### Formation energy, elastic constant C33 and volume per atom of crystals that contain ruthenium

The values in the table are computed ones: the formation energy, elastic constant C33 and volume per atom of 12 crystals that contain ruthenium, from SevenNet-l3i5 runs in SevenNet 0.13.0.

| crystal | formation energy (eV/atom) | C33 (GPa) | volume per atom (Å³) |
|---|---|---|---|
| NiIrRu2Ge2 (P-4m2) | -0.1503 | 373.4 | 14.12 |
| AlNiIrRu (R3m) | -0.2294 | 360.4 | 13.43 |
| FeCo6RuSi8 (R3) | -0.5949 | 324.7 | 11.23 |
| Ru2P (P-62m) | -0.4194 | 298.9 | 13.47 |
| Zr2RuN3 (P-3m1) | -0.9227 | 292.3 | 11.92 |
| CoRu2Si6 (P-3m1) | -0.4131 | 282.0 | 14.12 |
| CoNi2Ru3Si3 (I-4m2) | -0.0072 | 264.5 | 13.68 |
| NiIrRu2Si8 (R3m) | -0.4201 | 256.8 | 14.73 |
| Al6CoRu3 (P3m1) | -0.5049 | 246.6 | 15.15 |
| YGaRu3Bi (P-6m2) | -0.0823 | 240.2 | 19.22 |
| GdPdRuSi2 (I-4m2) | -0.8848 | 208.6 | 17.06 |
| NiRuSi4 (R-3m) | -0.3979 | 172.9 | 14.34 |

In the elastic constant C33 column the two ends are NiIrRu2Ge2 and NiRuSi4: NiIrRu2Ge2 has the highest elastic constant C33 with 373.4 GPa, and NiRuSi4 the lowest elastic constant C33 with 172.9 GPa. Most crystals with a larger volume per atom show a lower elastic constant C33, but this holds as a tendency rather than a rule. Compare NiIrRu2Ge2 with Zr2RuN3. Although NiIrRu2Ge2 has a larger volume per atom (14.12 Å³ versus 11.92 Å³), its elastic constant C33 is higher (373.4 GPa versus 292.3 GPa). A further exception is Al6CoRu3 compared with NiRuSi4: Al6CoRu3 has the larger volume per atom (15.15 Å³ against 14.34 Å³), yet its elastic constant C33 is higher (246.6 GPa against 172.9 GPa). For the 3 crystals that contain iridium, the elastic constant C33 averages 330.2 GPa, compared with 259.0 GPa for all the others.